### Crystals of two elements: band gaps

Here are band gaps for 6 crystals of two elements. None of these are measured. They were calculated with AK13 in VASP. Before these calculations, the structures had been relaxed with HSE06. The mean atomic mass is not a calculated result. It follows from the formula.

```
crystal          mean atomic mass (u)  band gap (eV)
SiC (P3m1)                      20.05          2.759
AlN (wurtzite)                  20.49          5.466
GaN (wurtzite)                  41.87          2.775
FeSi (P2_13)                    41.97          0.303
HfO2 (P4_2/nmc)                 70.16          5.426
HfO2 (Pca2_1)                   70.16          5.230
```

There is no clear link between band gap and mean atomic mass in these data. SiC and GaN have nearly the same band gap: 2.759 eV and 2.775 eV. Their mean atomic mass differs clearly: 20.05 u against 41.87 u. AlN has the largest band gap, at 5.466 eV. FeSi has the smallest, at 0.303 eV.